Band gap and effective electron mass in crystals that contain oxygen, calculated values

The band gap and effective electron mass shown for these 7 crystals that contain oxygen come from PBEsol+D3(BJ) calculations run in Quantum ESPRESSO. All structures come from an earlier relaxation with PBEsol. No calculation is needed for the mean atomic mass, which the formula fixes.

| crystal | band gap (eV) | electron mass (mₑ) | mean atomic mass (u) |
|---|---|---|---|
| MgZn2O3 (Cmc2_1) | 1.438 | 0.2 | 33.84 |
| NaInO2 (R-3m) | 1.995 | 0.3 | 42.45 |
| CdAl2O4 (spinel) | 2.707 | 0.3 | 32.91 |
| Mg3ZnSiGeO8 (P3m1) | 3.349 | 0.4 | 26.21 |
| Mg3ZnSi2O8 (P-3m1) | 4.030 | 0.4 | 23.03 |
| SnSiO4 (P2_1) | 3.129 | 0.6 | 35.13 |
| KLaO2 (R-3m) | 3.764 | 0.8 | 52.50 |

Crystals with a larger band gap tend to have a larger effective electron mass, though not in every case. Mg3ZnSi2O8 has a larger band gap than SnSiO4 (4.030 eV against 3.129 eV). Its effective electron mass, at 0.4 mₑ, is nevertheless smaller than the 0.6 mₑ of SnSiO4. At 0.8 mₑ, the effective electron mass of KLaO2 is the largest in the table. That of MgZn2O3, at 0.2 mₑ, is the smallest.